### Point defects in crystals that contain sulfur: gap between filled and empty levels and maximum atomic spin moment

Here we look at 10 point defects in crystals that contain sulfur. For each one, the table gives the gap between filled and empty levels and maximum atomic spin moment, calculated with AM05 using SIESTA. These calculations did not relax the structures themselves. The structures had already been relaxed with PBE.

| crystal | crystal structure | defect | gap between filled and empty levels (eV) | max. spin moment of an atom (μB) |
|---|---|---|---|---|
| S | P3_121 | Br-doped, cell of 27 atoms | 0.169 | 0.2 |
| GaS | – | 5.56% As, sheet | 0.115 | 0.4 |
| Mg4Te3S | P3m1 | H interstitial, cell of 33 atoms | 0.339 | 0.4 |
| Mg8SeS7 | P3m1 | Mg vacancy (site 7 of 8), cell of 47 atoms | 0.000 | 0.5 |
| Li5CuSO2 | P4/mmm | S-on-Cu antisite, cell of 36 atoms | 0.000 | 0.5 |
| LiScS2 | P3m1 | As-doped, cell of 36 atoms | 0.424 | 0.6 |
| KSbP2S7 | C2 | Sb-on-S antisite (site 1 of 4), cell of 33 atoms | 0.548 | 0.7 |
| MoS2 | – | Mo-on-S antisite, sheet, cell of 36 atoms | 0.206 | 1.8 |
| MnZnS2 | Cm | Zn-on-Mn antisite, cell of 32 atoms | 1.171 | 4.4 |
| MgCdS2 | P3m1 | Mn-doped, cell of 36 atoms | 1.612 | 4.5 |

There is a tendency in the table: where the maximum atomic spin moment is larger, the gap between filled and empty levels is usually larger as well. It is a tendency, not a strict law, so some crystals may not follow it. One exception is given by the Mg vacancy in Mg8SeS7 and Br-doped S, with values of maximum atomic spin moment of 0.5 μB and 0.2 μB and values of gap between filled and empty levels of 0.000 eV and 0.169 eV. Here the crystal with the larger maximum atomic spin moment, the Mg vacancy in Mg8SeS7, has the smaller gap between filled and empty levels.